Table of minimum direct gap and effective hole mass for crystals that contain antimony

Using GPAW and PBE+D3(BJ), we calculated the minimum direct gap and effective hole mass of 9 crystals that contain antimony, and the table that follows lists them for each crystal. The crystal structures used here had been relaxed beforehand with PBEsol.

| crystal | structure | minimum direct gap (eV) | hole mass (mₑ) |
|---|---|---|---|
| Al6SbAs2P3 | C2 | 1.15 | 0.286 |
| Al4Sb3As | I-42m | 1.08 | 0.189 |
| Al3GaSb3As | Cm | 0.46 | 0.138 |
| LaAlGaSb3 | P3m1 | 0.44 | 0.179 |
| SrSb2O6 | P-31m | 3.35 | 3.668 |
| Al2In2SbP3 | Cmm2 | 0.44 | 0.180 |
| Al2SbAs | Pmn2_1 | 0.92 | 0.338 |
| Al4GaInSb6 | P3m1 | 0.33 | 0.150 |
| Zn3Sb2S2Cl8 | C2/m | 2.80 | 1.473 |

Of all the crystals here, SrSb2O6 has the largest effective hole mass (3.668 mₑ), while Al3GaSb3As has the smallest (0.138 mₑ). There is a general tendency in the table for the minimum direct gap to increase as the effective hole mass increases. You can see an exception in LaAlGaSb3 and Al3GaSb3As: LaAlGaSb3 has the larger effective hole mass of the two, 0.179 mₑ compared with 0.138 mₑ, and still its minimum direct gap (0.44 eV) is smaller than that of Al3GaSb3As (0.46 eV).